The table below lists the mean nearest-neighbour distance and elastic constant C33 of 16 crystals of two elements, calculated with GFN1-xTB in tblite.

```
crystal  structure  mean nearest-neighbour distance (Å)  C33 (GPa)
Ge7Pb        I-42m                                2.533         94
SiC          P-6m2                                1.799        447
TaW6        I4/mmm                                2.788        442
SiGe     NiAs type                                2.656        207
Ge4Sn        I-4m2                                2.540         96
TaNb6       I4/mmm                                2.892        153
SiSn5        P-3m1                                2.707        100
Ge5C7         P3m1                                1.793         87
GeSn          P3m1                                2.577         98
GeSn4         R-3m                                2.695         92
Ru11W          R32                                2.680        456
Ge11Pb        P3m1                                2.524        114
Ge15Pb        P3m1                                2.521        115
BeTe      wurtzite                                2.404        201
Ag2I3         R-3c                                2.923         57
Si3Sn13       P3m1                                2.722        104
```

The elastic constant C33 does not follow the mean nearest-neighbour distance in any clear way here.